Comparison of birefringence, elastic constant C44 and shear modulus across crystals that contain magnesium

Calculations with PBEsol in the unnamed plane-wave code were carried out for 18 crystals that contain magnesium, and the resulting birefringence, elastic constant C44 and shear modulus are tabulated below.

```json
[
  {"crystal": "Mg2TiSnO6 (R3)", "birefringence, extraordinary less ordinary index": -0.214, "C44 (GPa)": 72, "shear modulus (GPa)": 79},
  {"crystal": "MgGeN2 (R-3m)", "birefringence, extraordinary less ordinary index": -0.204, "C44 (GPa)": 131, "shear modulus (GPa)": 153},
  {"crystal": "MgTiO3 (R3c)", "birefringence, extraordinary less ordinary index": -0.115, "C44 (GPa)": 73, "shear modulus (GPa)": 84},
  {"crystal": "MgSnO3 (R-3)", "birefringence, extraordinary less ordinary index": -0.098, "C44 (GPa)": 71, "shear modulus (GPa)": 78},
  {"crystal": "La2MgHfO6 (R3)", "birefringence, extraordinary less ordinary index": -0.091, "C44 (GPa)": 70, "shear modulus (GPa)": 58},
  {"crystal": "MgSc2HfO6 (R3)", "birefringence, extraordinary less ordinary index": -0.070, "C44 (GPa)": 80, "shear modulus (GPa)": 80},
  {"crystal": "MgRh2O4 (spinel)", "birefringence, extraordinary less ordinary index": 0.000, "C44 (GPa)": 61, "shear modulus (GPa)": 50},
  {"crystal": "Mg4SiSnO8 (F-43m)", "birefringence, extraordinary less ordinary index": 0.000, "C44 (GPa)": 94, "shear modulus (GPa)": 80},
  {"crystal": "Mg4SiGeO8 (F-43m)", "birefringence, extraordinary less ordinary index": 0.000, "C44 (GPa)": 119, "shear modulus (GPa)": 108},
  {"crystal": "MgO (rock salt)", "birefringence, extraordinary less ordinary index": 0.000, "C44 (GPa)": 145, "shear modulus (GPa)": 126},
  {"crystal": "Mg4TiSiO8 (F-43m)", "birefringence, extraordinary less ordinary index": 0.000, "C44 (GPa)": 101, "shear modulus (GPa)": 93},
  {"crystal": "RbMgF3 (cubic perovskite)", "birefringence, extraordinary less ordinary index": 0.000, "C44 (GPa)": 49, "shear modulus (GPa)": 46},
  {"crystal": "Sr2MgS3 (P-3m1)", "birefringence, extraordinary less ordinary index": 0.007, "C44 (GPa)": 41, "shear modulus (GPa)": 34},
  {"crystal": "Mg3Te2Se (I-4m2)", "birefringence, extraordinary less ordinary index": 0.009, "C44 (GPa)": 17, "shear modulus (GPa)": 12},
  {"crystal": "MgMoO4 (I4_1/a)", "birefringence, extraordinary less ordinary index": 0.012, "C44 (GPa)": 13, "shear modulus (GPa)": 14},
  {"crystal": "MgO (wurtzite)", "birefringence, extraordinary less ordinary index": 0.031, "C44 (GPa)": 61, "shear modulus (GPa)": 41},
  {"crystal": "LiMg2GaS4 (I-42m)", "birefringence, extraordinary less ordinary index": 0.035, "C44 (GPa)": 30, "shear modulus (GPa)": 19},
  {"crystal": "Mg3ZnC4N8 (R-3m)", "birefringence, extraordinary less ordinary index": 0.628, "C44 (GPa)": 5, "shear modulus (GPa)": 27}
]
```

Crystals with a higher shear modulus are generally found to have a lower birefringence, although the trend is not followed in every case. If MgO (rock salt) is compared with Mg2TiSnO6, the tendency is seen to be reversed. The shear modulus of MgO (rock salt) (126 GPa) is higher than that of Mg2TiSnO6 (79 GPa), whereas its birefringence (0.000) is higher than that of Mg2TiSnO6 (-0.214). Likewise, the tendency is not followed by Mg4SiGeO8 and MgSnO3. For Mg4SiGeO8, a shear modulus of 108 GPa is found, against 78 GPa for MgSnO3, while the birefringence of Mg4SiGeO8 (0.000) is higher than that of MgSnO3 (-0.098). At one end of the range lies Mg3ZnC4N8, whose birefringence of 0.628 is the highest in the table. At the other end lies Mg2TiSnO6, with -0.214.